### Overview of surface energy and minimum direct gap in films that contain zinc

Each row below is one of 11 films that contain zinc, with its surface energy and minimum direct gap as calculated by GPAW 26.7.0 using r2SCAN.

| crystal | crystal structure | film | surface energy (J/m²) | minimum direct gap (eV) |
|---|---|---|---|---|
| ZnCd2Te2Se(010) | Imm2 | 6.6 Å | 0.337 | 1.51 |
| ZnIn2Se4(101) | I-42m | 10.2 Å | 0.513 | 1.45 |
| MgZnSeS(11-20) | R3m | 8.0 Å | 0.544 | 3.11 |
| MgZnO2(10-10) | R-3m | 4.3 Å | 2.123 | 1.18 |
| Zn2TeSe(11-20) | P3m1 | 4.2 Å | 0.240 | 3.24 |
| ZnHgTeS(11-20) | P3m1 | 4.3 Å | 0.189 | 2.40 |
| ZnCd2SeS2(100) | I-4m2 | 6.1 Å | 0.466 | 1.92 |
| ZnCdSe2(11-20) | R3m | 6.2 Å | 0.382 | 2.07 |
| ZnSnSb2(110) | I-42d | 4.4 Å | 0.459 | 1.01 |
| ZnAsS(010) | Pnma | 7.4 Å | 0.467 | 0.47 |
| Zn3SeS2(010) | Imm2 | 11.6 Å | 0.546 | 2.52 |

Knowing the minimum direct gap of a crystal here tells you little about its surface energy. The highest surface energy in this set belongs to MgZnO2(10-10) (2.123 J/m²). The lowest belongs to ZnHgTeS(11-20) (0.189 J/m²).